For 10 crystals that contain arsenic I ran PBEsol calculations in VASP. The table shows the resulting effective electron mass and density.

<table>
<tr><th>crystal</th><th>structure</th><th>electron mass (mₑ)</th><th>density (g/cm³)</th></tr>
<tr><td>AlGa5As6</td><td>Cm</td><td>0.03</td><td>5.0</td></tr>
<tr><td>AlGaInAs3</td><td>Pc</td><td>0.03</td><td>4.9</td></tr>
<tr><td>SrCaAsI</td><td>Pmm2</td><td>0.27</td><td>3.2</td></tr>
<tr><td>NaAsSe2</td><td>Cm</td><td>0.13</td><td>4.4</td></tr>
<tr><td>Al4Ga2As3P3</td><td>Pm</td><td>0.33</td><td>3.6</td></tr>
<tr><td>Ca2Mg4Bi3As</td><td>P3m1</td><td>0.06</td><td>5.3</td></tr>
<tr><td>GaAlAs2</td><td>Pm</td><td>0.08</td><td>4.5</td></tr>
<tr><td>AlInAs2</td><td>P-4m2</td><td>0.05</td><td>4.8</td></tr>
<tr><td>Al3Ga2InAs6</td><td>Pm</td><td>0.06</td><td>4.6</td></tr>
<tr><td>Y2BeAs2Te</td><td>P-6m2</td><td>0.53</td><td>4.5</td></tr>
</table>

The density and the effective electron mass run against each other fairly well: a higher density mostly means a smaller effective electron mass, with some exceptions. I'd point to Ca2Mg4Bi3As and AlGaInAs3 as one exception. The density is 5.3 g/cm³ for Ca2Mg4Bi3As and 4.9 g/cm³ for AlGaInAs3, while the effective electron mass is 0.06 mₑ for Ca2Mg4Bi3As and 0.03 mₑ for AlGaInAs3, so the effective electron mass of Ca2Mg4Bi3As is larger despite its higher density. I get the highest density for Ca2Mg4Bi3As, 5.3 g/cm³, and the lowest density for SrCaAsI, 3.2 g/cm³.